**Crystals that contain silicon and their calculated longitudinal speed of sound and elastic constant C11**

Collected here are the longitudinal speed of sound and elastic constant C11 of 17 crystals that contain silicon. None of the values is taken from experiment, since each was obtained in an r2SCAN calculation with the unnamed code.

```
crystal              structure  longitudinal speed of sound (km/s)  C11 (GPa)
Ta3Si                    Pm-3n                                 4.7        357
HfTa2SiC4                 P3m1                                 5.5        316
NbSi2                   P6_422                                 8.3        368
Si3N4                    I-43d                                11.9        407
Au2HgSiTe4               I-42m                                 3.1         66
Ta2V2Si4As3P              I4mm                                 6.4        358
MgSiO3                     R3c                                10.6        499
Ti2V2Si4As3P              I4mm                                 7.5        342
Cu2HgSiTe4               I-42m                                 3.7         75
VSiC2                     P3m1                                 9.6        402
Si2PbN4                  I-42d                                 6.9        314
WMoSi2Ge2               P4/mmm                                 6.8        393
CaSiO3        cubic perovskite                                10.5        391
SiO2                    P3_221                                 6.0         86
Si3Ge                    P-4m2                                 7.6        187
SiGe5                    P-3m1                                 5.6        162
TiPtSi            half-Heusler                                 5.6        250
```

On the whole, the longitudinal speed of sound is higher where the elastic constant C11 is higher, even if not every pair of crystals follows this pattern. Not all crystals follow the trend, as Ta3Si and Si3Ge show. The elastic constant C11 is higher for Ta3Si (357 GPa versus 187 GPa), but the longitudinal speed of sound of Ta3Si, 4.7 km/s, is lower than that of Si3Ge, 7.6 km/s. A close match in elastic constant C11 between WMoSi2Ge2 and CaSiO3, 393 GPa compared with 391 GPa, does not carry over to the longitudinal speed of sound, which is 6.8 km/s for the former and 10.5 km/s for the latter. Within the table, MgSiO3 has the highest elastic constant C11, at 499 GPa, while Au2HgSiTe4 has the lowest, at 66 GPa.